Results for crystals of two elements: minimum direct gaps

Calculated with HSE06@PBE in GPAW, the minimum direct gaps of 8 crystals of two elements are collected in the table below. The crystal structures were relaxed beforehand with LDA. Unlike the other columns, the mean atomic mass follows directly from the formula.

```
crystal     structure  mean atomic mass (u)  minimum direct gap (eV)
CdTe         wurtzite                120.00                    1.615
SiC              R-3m                 20.05                    2.670
Na2S     antifluorite                 26.01                    3.696
AgI         rock salt                117.39                    3.800
K2S      antifluorite                 36.75                    3.842
BAs       zinc blende                 42.87                    4.124
MgO          P4_2/mnm                 20.15                    5.234
RbF         rock salt                 52.23                    8.374
```

Of all entries, RbF reaches the largest minimum direct gap (8.374 eV) and CdTe the smallest (1.615 eV). Sorting by the mean atomic mass leaves the minimum direct gap without a clear pattern.